# Calculated mean nearest-neighbour distance, Young's modulus, elastic constant C33 and elastic constant C11 for crystals of space group I4/mmm

We calculated mean nearest-neighbour distance, Young's modulus, elastic constant C33 and elastic constant C11 for 13 crystals of space group I4/mmm. The method was PET-OMat-S, and the program was UPET.

| crystal | mean nearest-neighbour distance (Å) | Young's modulus (GPa) | C33 (GPa) | C11 (GPa) |
|---|---|---|---|---|
| Nb3V2N5 | 2.1306 | 330.53 | 518 | 440.6 |
| Fe2NiPt | 2.5434 | 255.60 | 167 | 187.1 |
| BaMnPb2 | 3.1463 | 27.14 | 32 | 47.4 |
| Cr2Al | 2.4919 | 227.84 | 238 | 220.9 |
| In3Sn | 3.3823 | 14.47 | 42 | 40.3 |
| Rb5Cd2As3 | 3.3268 | 26.21 | 35 | 27.6 |
| Ca4Bi2O | 2.7277 | 70.54 | 76 | 87.2 |
| Co2NiMo2 | 2.5277 | 165.51 | 297 | 367.6 |
| TaAl2Pt | 2.8213 | 61.20 | 157 | 226.4 |
| AlCo2Pt | 2.5840 | 154.23 | 166 | 240.7 |
| CdPb4Se5 | 2.9356 | 55.69 | 101 | 69.9 |
| Zr2Nb3N5 | 2.2259 | 269.70 | 516 | 396.0 |
| Al3W2 | 2.6726 | 159.91 | 270 | 173.4 |

Where the mean nearest-neighbour distance is larger, the Young's modulus is usually lower. One exception involves Fe2NiPt and Cr2Al. Of the two, Fe2NiPt has the larger mean nearest-neighbour distance, 2.5434 Å to 2.4919 Å. Its Young's modulus, at 255.60 GPa, is higher than the 227.84 GPa of Cr2Al. Of all entries, In3Sn has the largest mean nearest-neighbour distance (3.3823 Å). Nb3V2N5 has the smallest (2.1306 Å).